Using CP2K and LDA, we calculated the formation energy, lattice parameter a and density for 8 crystals of space group P-6m2 that contain tellurium, and the table shows the results. One property here is not a result of the calculations at all: the mean atomic mass follows from the formula alone.

| crystal | formation energy (eV/atom) | mean atomic mass (u) | a (Å) | density (g/cm³) |
|---|---|---|---|---|
| ZnPbTe2 | -0.15 | 131.94 | 4.2605 | 5.983 |
| In2TeSe | -0.39 | 109.05 | 4.1322 | 5.764 |
| GaInTe2 | -0.31 | 109.94 | 4.1478 | 5.732 |
| Ga2TeSe | -0.42 | 86.50 | 3.8917 | 5.403 |
| ZnSnTe2 | -0.11 | 109.82 | 4.2017 | 5.105 |
| Al2TeSe | -0.51 | 65.13 | 3.8752 | 3.999 |
| Ti2P4Te | 0.06 | 49.60 | 4.3074 | 3.511 |
| Na6TeC | 0.25 | 34.69 | 4.9707 | 2.428 |

Na6TeC has the largest lattice parameter a in the table, at 4.9707 Å, and Al2TeSe the smallest, at 3.8752 Å. Here lattice parameter a and formation energy go hand in hand. Where the lattice parameter a is larger, the formation energy is usually higher too. Compare ZnPbTe2 with ZnSnTe2. ZnPbTe2 has a larger lattice parameter a, 4.2605 Å against 4.2017 Å, and still its formation energy, at -0.15 eV/atom, is lower than that of ZnSnTe2, at -0.11 eV/atom.